We calculated the distance to the site's neighbours and gap between filled and empty levels of 17 point defects in crystals that contain hafnium. The method was PBE, and the program was Quantum ESPRESSO. The results fill the table below.

\begin{tabular}{lrrrr}
\hline
crystal & crystal structure & defect & mean distance to neighbours (Å) & gap between filled and empty levels (eV) \\
\hline
HfTiSn2S8 & C2/m & Br-doped, cell of 24 atoms & 2.88 & 0.000 \\
HfSeS & – & As-doped, sheet, cell of 36 atoms & 2.65 & 0.000 \\
MgHfAl2O6 & Imm2 & Bi-doped, cell of 40 atoms & 2.48 & 0.374 \\
Hf3TiO8 & I-42m & La-doped, cell of 24 atoms & 2.44 & 0.000 \\
HfSi2SnO8 & I-4m2 & Bi-doped, cell of 48 atoms & 2.32 & 0.000 \\
HfVO4 & Pmn2\_1 & Bi-doped, cell of 24 atoms & 2.32 & 0.130 \\
ZrHfO4 & P-4m2 & 25\% Y & 2.28 & 0.000 \\
HfO2 & Pca2\_1 & 25\% Zr & 2.18 & 4.113 \\
HfTiO4 & Pmma & 6.25\% N & 2.15 & 0.397 \\
HfSn3O8 & P2/m & 6.25\% N & 2.13 & 1.020 \\
Ba2ZrHfO6 & Fm-3m & 25\% V & 2.03 & 0.271 \\
HfTiGe2O8 & I-4m2 & Sb-doped, cell of 24 atoms & 2.00 & 0.000 \\
Ba2HfTiO6 & P4/mmm & V-doped, cell of 40 atoms & 2.00 & 0.000 \\
HfTi3O8 & P-4m2 & 16.7\% Nb & 2.00 & 0.000 \\
SrHfO3 & I4/mcm & V-doped, cell of 40 atoms & 1.99 & 0.000 \\
HfSi2N4 & Cc & 12.5\% O & 1.76 & 0.000 \\
ZrHfSi2O8 & I-4m2 & Ge-doped, cell of 36 atoms & 1.75 & 4.653 \\
\hline
\end{tabular}

At the top for distance to the site's neighbours stands Br-doped HfTiSn2S8, with 2.88 Å. At the bottom stands Ge-doped ZrHfSi2O8, with 1.75 Å. The distance to the site's neighbours and the gap between filled and empty levels show no clear link in this table. On average, the distance to the site's neighbours is 1.94 Å for the 3 crystals that contain silicon, and 2.25 Å for the others. HfO2 with 25% Zr and HfTiO4 with 6.25% N nearly match in distance to the site's neighbours (2.18 Å and 2.15 Å). Their gap between filled and empty levels values, 4.113 eV and 0.397 eV, are far apart.